## Crystals of space group Imm2 that contain oxygen, with volume per atom and density

We calculated the volume per atom and density of 14 crystals of space group Imm2 that contain oxygen with PET-OMat-S, using UPET. The table collects the results.

| crystal | volume per atom (Å³) | density (g/cm³) |
|---|---|---|
| TiGeO4 | 16.43 | 3.107 |
| TiWO4 | 18.91 | 4.328 |
| TiVO4 | 11.66 | 3.865 |
| TiTa2IrO8 | 11.56 | 8.742 |
| TiWSi2O8 | 9.80 | 5.874 |
| YNbO4 | 22.50 | 3.024 |
| Zr3SiO4 | 12.70 | 5.979 |
| TiTa2MoO8 | 11.96 | 7.331 |
| NbVO4 | 19.00 | 3.027 |
| AlGaCu2O4 | 10.80 | 5.532 |
| ZrSiO4 | 24.29 | 2.089 |
| Ti2Pb4Sb2O13 | 14.00 | 7.769 |
| SiGeO4 | 19.18 | 2.377 |
| HfWSi2O8 | 10.29 | 7.348 |

The volume per atom ranges from 9.80 Å³ for TiWSi2O8 up to 24.29 Å³ for ZrSiO4. Crystals with a larger volume per atom mostly have a lower density.

Ti2Pb4Sb2O13 and AlGaCu2O4 go against this. Ti2Pb4Sb2O13 has the larger volume per atom, 14.00 Å³ to 10.80 Å³, while its density of 7.769 g/cm³ is higher than the 5.532 g/cm³ of AlGaCu2O4. Ti2Pb4Sb2O13 has the larger volume per atom, yet it is the denser of the two. The reason is mass: its atoms weigh 66 u on average, against 36 u for AlGaCu2O4. Density is mean atomic mass over volume per atom, so the heavier atoms more than make up for the extra volume. TiVO4 and TiTa2IrO8 have nearly the same volume per atom, 11.66 Å³ and 11.56 Å³, but clearly different densities: 3.865 g/cm³ against 8.742 g/cm³.